### Gold-doped crystals compared by maximum gap near the Fermi level, change in volume per atom and distance to the site's neighbours

Here we compare 7 gold-doped crystals. We calculate their maximum gap near the Fermi level, change in volume per atom and distance to the site's neighbours with r2SCAN+D3(BJ), using the unnamed plane-wave code.

```
crystal  crystal structure                      defect  max. gap near the Fermi level (eV)  change in volume (%)  mean distance to neighbours (Å)
HgO                   Pnma  Au-doped, cell of 32 atoms                               0.511                 -1.25                            2.036
SiC               wurtzite  Au-doped, cell of 72 atoms                               1.153                  1.28                            2.121
GaN               wurtzite  Au-doped, cell of 36 atoms                               1.094                  1.94                            2.167
ZnGa2S4              P-42m  Au-doped, cell of 28 atoms                               2.011                  1.42                            2.439
CuSbS2                Pnma  Au-doped, cell of 32 atoms                               1.009                  1.43                            2.477
GaSe                 P-6m2  Au-doped, cell of 32 atoms                               0.729                 -0.53                            2.492
Sb2Te3                R-3m  Au-doped, cell of 35 atoms                               0.503                 -2.45                            2.952
```

Of all entries, Au-doped ZnGa2S4 shows the largest maximum gap near the Fermi level (2.011 eV), while Au-doped Sb2Te3 shows the smallest maximum gap near the Fermi level (0.503 eV). Crystals with a larger maximum gap near the Fermi level mostly have a larger change in volume per atom as well.

The tendency fails for Au-doped SiC against Au-doped CuSbS2: the maximum gap near the Fermi level of Au-doped SiC is larger (1.153 eV versus 1.009 eV), and still its change in volume per atom is smaller (1.28 % versus 1.43 %). Another exception appears when we compare Au-doped ZnGa2S4 with Au-doped GaN. Although Au-doped ZnGa2S4 shows the larger maximum gap near the Fermi level (2.011 eV against 1.094 eV for Au-doped GaN), its change in volume per atom is smaller, with 1.42 % against 1.94 %. If we take the 3 crystals that contain gallium, their maximum gap near the Fermi level averages 1.278 eV. The rest average 0.794 eV.